# Calculated gap between filled and empty levels and maximum atomic spin moment for point defects in crystals that contain lithium

This entry covers 10 point defects in crystals that contain lithium. Their gap between filled and empty levels and maximum atomic spin moment come from HSE06@PBE calculations run in GPAW 26.7.0. Each crystal structure had first been relaxed with PBE, and these calculations build on that.

```
crystal    crystal structure                                                              defect  gap between filled and empty levels (eV)  max. spin moment of an atom (μB)
NaLiBrCl                 R3m                                        Br vacancy, cell of 27 atoms                                     0.724                             0.022
CsLiBr2               P4/nmm                          Br vacancy (6-fold site), cell of 31 atoms                                     0.560                             0.023
Li2NbBiO6                 R3                                   Bi interstitial, cell of 41 atoms                                     0.656                             0.120
NaLi7O4                P-43m                                          Cd-doped, cell of 48 atoms                                     0.867                             0.125
Li4SiGeS6                 Cm                                          Mg-doped, cell of 36 atoms                                     0.774                             0.154
LiBiF6                   R-3                                   Li interstitial, cell of 33 atoms                                     1.117                             0.201
Li2S                    Immm  P-doped, +3.6% biaxial strain in the (110) plane, cell of 48 atoms                                     1.308                             0.246
LiGaS2                 I-42d                                          As-doped, cell of 32 atoms                                     1.450                             0.290
Cs2LiCl3                Cmcm                                          Te-doped, cell of 24 atoms                                     1.282                             0.350
LiAsF6                   R-3                                          Ru-doped, cell of 32 atoms                                     3.777                             2.104
```

A larger maximum atomic spin moment tends to come with a larger gap between filled and empty levels in this table. It does not hold for the Br vacancy in CsLiBr2 and the Br vacancy in NaLiBrCl. Here the crystal with the larger maximum atomic spin moment, the Br vacancy in CsLiBr2 (0.023 μB against 0.022 μB), is also the one whose gap between filled and empty levels is smaller (0.560 eV against 0.724 eV). Looking at the gap between filled and empty levels, the Br vacancy in CsLiBr2 is at the low end of the table with 0.560 eV and Ru-doped LiAsF6 at the high end with 3.777 eV.